**Crystals that contain oxygen: computed band gap and maximum atomic spin moment**

The table below lists the band gap and maximum atomic spin moment of 7 crystals that contain oxygen, calculated with HSEsol in VASP. All structures were relaxed with r2SCAN before these calculations were carried out. The column with the mean atomic mass is derived from the formula, not from the calculated results.

| crystal | structure | band gap (eV) | mean atomic mass (u) | max. spin moment of an atom (μB) |
|---|---|---|---|---|
| V3MoO8 | C2/m | 0.000 | 31.40 | 1.692 |
| La2NiO4 | I4/mmm | 2.492 | 57.22 | 1.592 |
| VTeO4 | P2_1/c | 2.400 | 40.42 | 1.023 |
| MnH4Cl2O2 | C2/m | 4.891 | 17.99 | 4.585 |
| BaTiFe2O6 | R3 | 3.061 | 39.29 | 4.111 |
| VCrO4 | Cmcm | 3.016 | 27.82 | 2.878 |
| MgMnO2 | P2_1/m | 3.711 | 27.81 | 4.522 |

Where a crystal has a larger maximum atomic spin moment than another, its band gap is in most cases larger as well. An exception is found for V3MoO8 and La2NiO4: V3MoO8 has the larger maximum atomic spin moment of the two (1.692 μB against 1.592 μB), yet its band gap is smaller (0.000 eV against 2.492 eV). When only the 3 crystals that contain vanadium are considered, the mean maximum atomic spin moment is 1.864 μB. The rest average 3.703 μB.